Here we give the density of states at the Fermi level and volume per atom of 6 crystals of space group Pnma. The values come from PBEsol calculations in the unnamed plane-wave code.

| crystal | DOS at the Fermi level (states/eV per atom) | volume per atom (Å³) |
|---|---|---|
| CoB | 0.1 | 7.5 |
| FeB | 0.8 | 7.7 |
| NiB | 0.4 | 7.9 |
| MnB | 0.6 | 8.1 |
| NiSi | 0.3 | 11.8 |
| PtSi | 0.2 | 14.9 |

The density of states at the Fermi level does not follow the volume per atom in any clear way here.